# Calculated surface energy and mean nearest-neighbour distance of films with (001) faces that contain tungsten

Below are the surface energy and mean nearest-neighbour distance of 14 films with (001) faces that contain tungsten. All values come from calculations with SevenNet-l3i5 in SevenNet.

| crystal | crystal structure | film | surface energy (J/m²) | mean nearest-neighbour distance (Å) |
|---|---|---|---|---|
| Ti2NbWO8(001) | Immm | 6.8 Å | 0.448 | 1.90 |
| ZnWO4(001) | P2/c | 5.0 Å | 0.681 | 1.83 |
| NiWO4(001) | P2/c | 9.9 Å | 1.122 | 1.87 |
| WMo2Si2Ge4(001) | C2/m | 6.2 Å | 1.183 | 2.57 |
| W2MoSi6(001) | C222 | 19.9 Å | 1.356 | 2.54 |
| PtW(001) | Pmma | 15.0 Å | 1.490 | 2.73 |
| W3Si4Ge2(001) | C2/m | 13.7 Å | 1.529 | 2.57 |
| WP(001) | Pnma | 12.5 Å | 1.684 | 2.45 |
| WSi2(001) | I4/mmm | 11.8 Å | 1.835 | 2.64 |
| TiW2(001) | Fmmm | 20.0 Å | 2.941 | 2.69 |
| TaW2(001) | Fmmm | 6.8 Å | 3.015 | 2.77 |
| ReW2(001) | Fmmm | 6.6 Å | 3.201 | 2.67 |
| CuW(001) | Cmme | 8.0 Å | 5.033 | 2.60 |
| W(001) | bcc | 8.0 Å | 5.487 | 2.67 |

In general, a larger mean nearest-neighbour distance goes with a higher surface energy in this table. With a mean nearest-neighbour distance of 2.73 Å, PtW(001) exceeds CuW(001) (2.60 Å) in this respect, yet the surface energy of PtW(001), 1.490 J/m², is lower than that of CuW(001), 5.033 J/m². The highest surface energy in the table belongs to W(001) (5.487 J/m²), the lowest to Ti2NbWO8(001) (0.448 J/m²).